Using SIESTA at the optB88-vdW level, the density and volume per atom were obtained for 6 crystals of two elements. They are listed below. The mean atomic mass needs no calculation beyond the formula itself.

| crystal | structure | mean atomic mass (u) | density (g/cm³) | volume per atom (Å³) |
|---|---|---|---|---|
| PtSb | NiAs type | 158 | 11.8 | 22.4 |
| TaTe | CsCl type | 154 | 12.3 | 20.8 |
| KBr | rock salt | 60 | 2.7 | 35.9 |
| ZrB | Pmmm | 51 | 6.1 | 14.0 |
| AlN | rock salt | 20 | 3.8 | 9.0 |
| Na2B | P4/mmm | 19 | 1.4 | 22.5 |

The highest density belongs to TaTe (12.3 g/cm³) and the lowest to Na2B (1.4 g/cm³). Crystals with a higher density mostly have a higher mean atomic mass as well. The tendency does not hold for TaTe and PtSb. Although TaTe has the higher density of the two (12.3 g/cm³, 11.8 g/cm³), its mean atomic mass of 154 u is lower than the 158 u of PtSb. Density is mass per volume, and here the volume decides it: 22.4 Å³ per atom in PtSb against 20.8 Å³ in TaTe. Hence PtSb is less dense despite its heavier atoms.